## A table of maximum zone-centre phonon frequency without LO shift, density and mean nearest-neighbour distance for crystals of space group I4/mmm

We look at 19 crystals of space group I4/mmm in this table. The columns hold the maximum zone-centre phonon frequency without LO shift, density and mean nearest-neighbour distance. Every value was calculated with UPET using PET-OMat-S.

```
crystal     max. phonon at Γ, no LO shift (cm⁻¹)  density (g/cm³)  mean nearest-neighbour distance (Å)
Na5BrCl4                                   219.6              2.3                               2.8338
Li2GeN2                                    919.2              2.6                               1.8556
Co2NiSi6                                   386.2              4.9                               2.3127
Ge3Se2S                                    164.9              5.2                               2.7497
Al2InN3                                    709.0              5.7                               2.0306
Zn6SnSe7                                   173.0              6.1                               2.6364
PrNi2Si2                                   336.9              6.5                               2.4970
YScPb                                      202.0              6.9                               3.1447
Y2In3N5                                    557.7              7.1                               2.3174
YNi2Ge2                                    257.5              7.2                               2.5104
Ni2Ir3Si10                                 403.9              7.3                               2.4033
Ir2RuSi6                                   353.2              7.7                               2.4641
Mn8Cr                                      257.0              8.1                               2.4246
ZrMo2CN2                                   689.4              8.1                               2.1472
HfV2CN2                                    653.7              8.7                               2.0509
Zr2Au                                      199.2              9.9                               2.9903
GaRu3                                      232.2             11.1                               2.6500
Nb2W2C3                                    697.7             11.5                               2.1478
ZrW2N3                                     610.5             12.7                               2.1558
```

For YScPb the mean nearest-neighbour distance is 3.1447 Å. No crystal in the table goes above that. For Li2GeN2 it is 1.8556 Å, and none goes below. A rough rule holds in this set. A larger mean nearest-neighbour distance tends to come with a lower maximum zone-centre phonon frequency without LO shift. Treat it as a tendency only. The trend does not hold for every pair. Compare Na5BrCl4 with Zn6SnSe7. The mean nearest-neighbour distance of Na5BrCl4 is 2.8338 Å, that of Zn6SnSe7 is 2.6364 Å. But the maximum zone-centre phonon frequency without LO shift of Na5BrCl4 is higher, at 219.6 cm⁻¹ against 173.0 cm⁻¹.